**Minimum direct gaps of crystals of space group P3m1 that contain nitrogen**

The table holds minimum direct gaps for 13 crystals of space group P3m1 that contain nitrogen. The values come from PBE0 calculations run in VASP 6.6.1. The geometries come from a prior relaxation with PBEsol. The mean atomic mass is not a calculated result. It follows from the formula.

<table>
<tr><th>crystal</th><th>minimum direct gap (eV)</th><th>mean atomic mass (u)</th></tr>
<tr><td>AlGa2P2N</td><td>0.52</td><td>40.4</td></tr>
<tr><td>Al2PN</td><td>0.83</td><td>24.7</td></tr>
<tr><td>InBPN</td><td>1.41</td><td>42.7</td></tr>
<tr><td>GaBPN</td><td>2.16</td><td>31.4</td></tr>
<tr><td>B2PN</td><td>2.53</td><td>16.7</td></tr>
<tr><td>Y2AsN</td><td>2.71</td><td>66.7</td></tr>
<tr><td>AlInBN3</td><td>2.79</td><td>32.4</td></tr>
<tr><td>YScAlN3</td><td>3.31</td><td>33.8</td></tr>
<tr><td>Y2AlGa3N6</td><td>3.31</td><td>41.5</td></tr>
<tr><td>YScGaN3</td><td>3.68</td><td>40.9</td></tr>
<tr><td>YScInN3</td><td>3.92</td><td>48.5</td></tr>
<tr><td>YAlN2</td><td>4.34</td><td>36.0</td></tr>
<tr><td>ScAl3N4</td><td>5.09</td><td>22.7</td></tr>
</table>

- In this table, minimum direct gap and mean atomic mass show no clear relation.
- The 5 crystals that contain phosphorus have a mean minimum direct gap of 1.49 eV, the others one of 3.64 eV.
- The series YScAlN3 3.31 eV, YScGaN3 3.68 eV, YScInN3 3.92 eV changes one element down a group, and each step gives a rise in minimum direct gap.

Whether each of these crystals can be made is not shown by such calculations. Some of them exist only on paper.